All the values in the table below come from calculations, not measurements: r2SCAN in VASP 6.6.1 was used to work out the maximum atomic spin moment and band gap of 16 films that contain oxygen. Note for beginners: the structures were not relaxed with the same method. That step was done beforehand with PBE.

```
crystal         crystal structure    film  max. spin moment of an atom (μB)  band gap (eV)
VO2(001)                   rutile   4.3 Å                             0.919           0.22
Sr2CrO4(001)               I4/mmm  19.1 Å                             2.008           0.00
TiWO4(100)                   Imm2   4.0 Å                             1.090           0.00
Sr2MnO4(001)               I4/mmm   6.3 Å                             2.772           0.00
Sr2VO4(001)                I4/mmm  19.2 Å                             1.019           0.00
TiVO4(010)                   Cmmm   6.6 Å                             1.085           0.39
GdO(110)              zinc blende   5.7 Å                             6.840           0.00
NaRuO2(11-20)                R-3m   4.7 Å                             1.420           0.00
CaMnO3(100)                  Pnma   8.0 Å                             2.852           0.44
Na2CuO2(010)                 Immm   6.8 Å                             0.584           0.00
BaFe2P2O8(100)                P-1   8.1 Å                             3.639           0.69
YCrO3(100)                   Pnma   8.4 Å                             2.826           1.28
MoGeO4(010)                  Cmmm  10.1 Å                             1.365           0.00
V2Mn2O7(110)                 C2/m  15.3 Å                             4.443           0.78
Li2CuO2(010)                 Immm   3.7 Å                             0.608           1.12
PrH3O3(0001)               P6_3/m   3.7 Å                             1.860           0.00
```

Sorting the table by maximum atomic spin moment does not put the band gap into any recognisable order. Sr2MnO4(001) and YCrO3(100) have nearly the same maximum atomic spin moment (2.772 μB and 2.826 μB), but their band gap differs clearly: 0.00 eV against 1.28 eV. The largest maximum atomic spin moment in this table is that of GdO(110), 6.840 μB, while the smallest is that of Na2CuO2(010), 0.584 μB.